# Point defects in crystals that contain molybdenum: gap between filled and empty levels and defect formation energy

For 9 point defects in crystals that contain molybdenum, the gap between filled and empty levels and defect formation energy were calculated with PBEsol. The calculations were done in the unnamed plane-wave code. The table shows the results.

| crystal | crystal structure | defect | gap between filled and empty levels (eV) | defect formation energy (eV) |
|---|---|---|---|---|
| W2MoS6 | – | S vacancy (next to 3 W), sheet, cell of 26 atoms | 1.3 | 3.01 |
| WMoS4 | – | W vacancy, sheet, cell of 35 atoms | 0.1 | 7.40 |
| CaMo2PbO8 | I-4 | O vacancy (site 2 of 2), cell of 23 atoms | 0.7 | 4.94 |
| Na2MoO4 | spinel | Na vacancy, cell of 27 atoms | 0.0 | 5.02 |
| MoPbO4 | I4_1/a | Mo interstitial, cell of 25 atoms | 0.8 | 1.95 |
| WMoO6 | Pc | W interstitial, cell of 33 atoms | 0.0 | -0.77 |
| MoO3 | P2_1/c | H interstitial, cell of 33 atoms | 0.0 | -0.89 |
| Ba3SrMo4O16 | P1 | O interstitial, cell of 25 atoms | 3.0 | 1.00 |
| WMo2Si6 | C222 | W vacancy, cell of 35 atoms | 0.0 | 2.69 |

In this table, the gap between filled and empty levels and the defect formation energy are not clearly related. We consider only neutral defects. Each energy assumes that atoms are exchanged with the pure elements.